# Minimum direct gap, volume per atom and density of crystals with the half-Heusler structure

Below are minimum direct gap, volume per atom and density of 19 crystals with the half-Heusler structure. None of the values is measured. They were computed in CP2K 2026.2 with PBEsol. The mean atomic mass column needs no calculation. The formula alone fixes it.

| crystal | minimum direct gap (eV) | volume per atom (Å³) | mean atomic mass (u) | density (g/cm³) |
|---|---|---|---|---|
| BaIBr | 4.15 | 42.93 | 114.7 | 4.44 |
| TiCoAs | 2.09 | 14.31 | 60.6 | 7.03 |
| ZrPtSi | 1.97 | 18.74 | 104.8 | 9.28 |
| TiPtGe | 1.83 | 17.54 | 105.2 | 9.96 |
| TiPtSi | 1.81 | 16.70 | 90.3 | 8.98 |
| TiPtSn | 1.54 | 19.88 | 120.6 | 10.07 |
| NbRuSb | 1.35 | 19.65 | 105.2 | 8.89 |
| HfPdSn | 1.32 | 21.17 | 134.5 | 10.55 |
| TiNiSi | 1.29 | 14.02 | 44.9 | 5.32 |
| TiPdSn | 1.25 | 19.71 | 91.0 | 7.67 |
| NbCoSn | 1.25 | 17.52 | 90.2 | 8.55 |
| ScPdSb | 1.19 | 21.21 | 91.0 | 7.13 |
| HfNiSn | 1.08 | 18.76 | 118.6 | 10.50 |
| VRuSb | 1.03 | 18.13 | 91.3 | 8.36 |
| ScNiBi | 1.02 | 20.01 | 104.2 | 8.65 |
| ZrPdSn | 1.01 | 21.55 | 105.5 | 8.13 |
| NaZnP | 0.48 | 18.68 | 39.8 | 3.54 |
| YPtSb | 0.28 | 23.64 | 135.2 | 9.50 |
| YPdBi | 0.15 | 24.86 | 134.8 | 9.00 |

The trend is positive. A larger volume per atom usually comes with a higher mean atomic mass. ScPdSb goes against this trend. Its volume per atom is larger than that of HfNiSn, 21.21 Å³ against 18.76 Å³. Yet its mean atomic mass is lower, 91.0 u against 118.6 u. HfPdSn and ScPdSb have nearly the same volume per atom: 21.17 Å³ and 21.21 Å³. Their mean atomic masses differ clearly: 134.5 u and 91.0 u.